## On the elastic constant C13, minimum optical phonon frequency and volume per atom of crystals of space group P4/mmm

For 10 crystals of space group P4/mmm, the elastic constant C13, minimum optical phonon frequency and volume per atom were calculated with PET-OMat-S using UPET 0.3.1, and the results are gathered in the following table.

```
crystal     C13 (GPa)  min. optical phonon at Γ (cm⁻¹)  volume per atom (Å³)
FeNi2Mo        160.66                           142.65                 12.24
MnFeNi5Pd      102.90                           135.59                 11.82
AlNi6Pt        163.42                           124.00                 11.68
NbAl3Ni2       126.00                           123.67                 13.59
Nb3Al5          92.13                           109.48                 16.59
Al4CuIr         94.95                            96.80                 16.98
La3MnAl2O9     124.34                            61.41                 11.44
Zn5NiCu4       110.64                            55.31                 12.77
La2ZnPt         45.55                            52.73                 25.93
TiRuPb2O6      113.62                          -101.71                 12.54
```

Broadly speaking, the elastic constant C13 falls as the volume per atom rises in this set, so that crystals with a larger volume per atom mostly show a lower elastic constant C13. The comparison between NbAl3Ni2 and MnFeNi5Pd does not fit this picture. The volume per atom of NbAl3Ni2 is 13.59 Å³, larger than the 11.82 Å³ of MnFeNi5Pd, but the elastic constant C13 of NbAl3Ni2 is higher, at 126.00 GPa compared with 102.90 GPa.

Another case runs against the trend. Although the volume per atom of FeNi2Mo is larger than that of La3MnAl2O9 (12.24 Å³ versus 11.44 Å³), the elastic constant C13 of FeNi2Mo is higher, at 160.66 GPa compared with 124.34 GPa. The mean elastic constant C13 is 132.72 GPa among the 5 crystals that contain nickel and 94.12 GPa among those that do not. Where the table of phonon frequencies contains a negative value, this stands for an imaginary frequency. A structure with such a mode is not stable in the form in which it was calculated.